The values in the table were not taken from experiment but calculated with PBEsol in VASP: they gave the gap between filled and empty levels and maximum shift of a host atom of 7 hydrogen vacancies.

```
crystal	crystal structure	defect	gap between filled and empty levels (eV)	max. shift of a host atom (Å)
Mg3H3N	Pm-3m	H vacancy, cell of 55 atoms	0.69	0.03
LiH	rock salt	H vacancy, cell of 53 atoms	0.51	0.05
RbH	rock salt	H vacancy, cell of 31 atoms	0.35	0.11
Cu4HN	P-42m	H vacancy, +1.2% biaxial strain in the (001) plane, cell of 23 atoms	0.00	0.13
BaTlSiH	P3m1	H vacancy, cell of 35 atoms	0.00	0.14
Li2PtH4	I4/mmm	H vacancy, cell of 27 atoms	0.00	0.17
LiHS	Pmc2_1	H vacancy (site 2 of 2), cell of 23 atoms	0.13	0.45
```

Of all entries, the H vacancy in LiHS had the largest maximum shift of a host atom (0.45 Å) and the H vacancy in Mg3H3N the smallest maximum shift of a host atom (0.03 Å). As a rule, though not without exceptions, the crystals with the larger maximum shift of a host atom were those with the smaller gap between filled and empty levels. This did not hold for the H vacancy in LiHS and the H vacancy in Cu4HN. Although the maximum shift of a host atom was larger for the H vacancy in LiHS (0.45 Å) than for the H vacancy in Cu4HN (0.13 Å), the gap between filled and empty levels of the H vacancy in LiHS (0.13 eV) was larger than that of the H vacancy in Cu4HN (0.00 eV). Averaged over the 3 crystals that contain lithium, the maximum shift of a host atom was 0.22 Å. The remaining crystals averaged 0.10 Å.